### Table of minimum optical phonon frequencies for crystals that contain germanium

For 10 crystals that contain germanium, we calculated the minimum optical phonon frequencies with PBEsol, using CP2K 2026.2, and gathered the results in the table. The mean atomic mass is simply worked out from the formula, not calculated like the other properties.

```
crystal	min. optical phonon at Γ (cm⁻¹)	mean atomic mass (u)
Ca2GeO4 (P6_3mc)	-174.7	31.0
GeSnTeSe (P4/mmm)	-115.0	99.5
Ge3PbSe8 (Cmmm)	-93.3	88.1
CaYGeH (P-6m2)	-89.3	50.7
NbSiGeO6 (P2)	-64.3	32.2
Si2GeS6 (C222)	-57.9	35.7
Ge3As4 (I-43d)	35.4	73.9
ZnCu2GeSe4 (I-42m)	52.6	72.6
Si7Ge (P3m1)	70.9	33.7
GeC (P6_3mc)	116.2	42.3
```

Whatever the mean atomic mass, the minimum optical phonon frequency seems to go its own way in this table. No crystal in the table exceeds the minimum optical phonon frequency of GeC, at 116.2 cm⁻¹, and none falls below that of Ca2GeO4, at -174.7 cm⁻¹. A quick word on reading the table: a negative number in the phonon frequency column stands for an imaginary frequency. That means the structure is not stable in the form shown here.